Each of the 14 crystals that contain titanium in the table was calculated with PET-OMat-S in UPET, and the columns give the formation energy and mean nearest-neighbour distance that came out.

```
crystal            formation energy (eV/atom)  mean nearest-neighbour distance (Å)
ZrTi3B8 (P6/mmm)                      −0.9984                               1.9683
TiMo3N2 (Imm2)                        −0.5804                               2.0947
TiTaNb2C4 (P2/m)                      −0.6734                               2.2164
Ti2SiC (Pmc2_1)                       −0.4798                               2.1872
TiTaW5Mo (R3m)                        −0.0674                               2.7357
Ti3PtSi3Ge (Pm)                       −0.4679                               2.5571
Ti3AlN4 (Pm-3m)                       −1.5593                               2.1116
Ti2CN (R-3m)                          −1.3653                               2.1450
RbTiCuN2 (P-4m2)                      −0.5575                               2.2156
Zr2HfTiN2 (Amm2)                      −1.2907                               2.1868
TiC (P6_3/mmc)                        −0.6311                               2.0890
TiTaRu2 (Heusler)                     −0.5385                               2.7081
Ti2SiGe (Pmmm)                        −0.4927                               2.6338
Ti4Ir7Ge6 (Im-3m)                     −0.5842                               2.5956
```

There is a tendency in the table: a higher formation energy mostly comes with a larger mean nearest-neighbour distance. An example that breaks the trend is Ti2SiC, which has a higher formation energy than Ti4Ir7Ge6 (−0.4798 eV/atom and −0.5842 eV/atom) but a mean nearest-neighbour distance that is smaller (2.1872 Å and 2.5956 Å).

Of the crystals in the table, 5 contain nitrogen. Their mean formation energy is −1.0706 eV/atom, while the others have a mean of −0.5482 eV/atom. For TiMo3N2 the formation energy is −0.5804 eV/atom, for Ti4Ir7Ge6 it is −0.5842 eV/atom, almost the same. Their mean nearest-neighbour distance, on the other hand, is 2.0947 Å and 2.5956 Å. In the formation energy column the two ends are TiTaW5Mo and Ti3AlN4: TiTaW5Mo has the highest formation energy with −0.0674 eV/atom, and Ti3AlN4 the lowest formation energy with −1.5593 eV/atom.